### Young's modulus and bulk modulus of crystals of two elements

Below are the Young's modulus and bulk modulus of 12 crystals of two elements. The calculations used MACE-MPA-0 as implemented in MACE.

```
crystal,Young's modulus (GPa),bulk modulus (GPa)
Hf3Al5 (Pmmm),183.9,119.4
NbMo7 (Im-3m),287.5,297.3
VCu3 (P6_3/mmc),129.0,131.1
Ge7Sn5 (C2),42.6,39.3
FeCo7 (Fmmm),209.6,178.2
FePd3 (Pmmm),160.9,164.8
VSi2 (P6_222),365.7,224.8
MgS (wurtzite),51.7,54.7
Fe3As (Cu3Au type),101.9,125.2
CoCu3 (C2/c),150.3,140.2
Co3Au (Cu3Au type),217.5,180.0
ZrC (zinc blende),135.6,174.0
```

The Young's modulus ranges from 42.6 GPa for Ge7Sn5 to 365.7 GPa for VSi2. Crystals with a higher Young's modulus mostly have a higher bulk modulus as well. Hf3Al5 and ZrC go against this tendency. Hf3Al5 has the higher Young's modulus (183.9 GPa against 135.6 GPa), yet its bulk modulus is lower: 119.4 GPa against 174.0 GPa.